## A table of effective electron masses for crystals that contain palladium

Below you will find 6 crystals that contain palladium, together with their effective electron masses. These numbers were calculated using VASP and SCAN. Note for beginners: the structures were not relaxed with the same method. That step was done beforehand with PBE. The mean atomic mass is included for comparison. It follows from the formula rather than from the calculations.

```
crystal     structure  electron mass (mₑ)  mean atomic mass (u)
Li2PdH4        I4/mmm                0.36                  17.8
Na4PdPtF12       R-3m                2.76                  34.5
Li4PdPtF12       R-3m                2.80                  31.0
K4PdPtF12        R-3m                4.06                  38.1
Rb4PdPtF12       R-3m                5.28                  48.4
Cs4PdPtF12       R-3m                7.09                  59.0
```

The effective electron mass ranges from 0.36 mₑ for Li2PdH4 up to 7.09 mₑ for Cs4PdPtF12. The effective electron mass and the mean atomic mass tend to rise together in this table, although not without exception. Not every pair follows this. The mean atomic mass of Li4PdPtF12 (31.0 u) is lower than that of Na4PdPtF12 (34.5 u), even though Li4PdPtF12 has a larger effective electron mass, 2.80 mₑ against 2.76 mₑ. For Li4PdPtF12 2.80 mₑ, Na4PdPtF12 2.76 mₑ, K4PdPtF12 4.06 mₑ, Rb4PdPtF12 5.28 mₑ, Cs4PdPtF12 7.09 mₑ, where a single element moves down its group, the effective electron mass does not rise or fall consistently.